**Crystals of space group I-4m2: elastic constant C33, minimum direct gap and minimum optical phonon frequency**

Using VASP 6.6.1 with r2SCAN, we calculated the elastic constant C33, minimum direct gap and minimum optical phonon frequency for 7 crystals of space group I-4m2. The table shows what came out. The mean atomic mass in the table is not a result of the calculations. It follows directly from the formula.

| crystal | C33 (GPa) | mean atomic mass (u) | minimum direct gap (eV) | min. optical phonon at Γ (cm⁻¹) |
|---|---|---|---|---|
| Al3AsP2 | 130.65 | 36 | 2.2 | 116 |
| Be2Cd3Se4S | 100.04 | 70 | 1.5 | 26 |
| AlIn4P5 | 104.19 | 64 | 1.5 | 57 |
| Al3P2N | 146.77 | 26 | 1.3 | 141 |
| SiGe | 148.84 | 50 | 0.8 | 91 |
| AlIn4As5 | 88.22 | 86 | 0.5 | 46 |
| AlIn4Sb5 | 67.05 | 110 | 0.4 | 36 |

The mean atomic mass and the elastic constant C33 mostly move in opposite directions here. Not every pair fits. SiGe has a mean atomic mass of 50 u and Al3AsP2 one of 36 u, so the mean atomic mass of SiGe is higher, but the elastic constant C33 of SiGe is higher: 148.84 GPa, compared with 130.65 GPa for Al3AsP2. The series AlIn4P5 104.19 GPa, AlIn4As5 88.22 GPa, AlIn4Sb5 67.05 GPa swaps one element for the next one down its group, and each step lowers the elastic constant C33. Averaged over the 3 crystals that contain indium, the elastic constant C33 is 86.49 GPa. For the rest it is 131.58 GPa.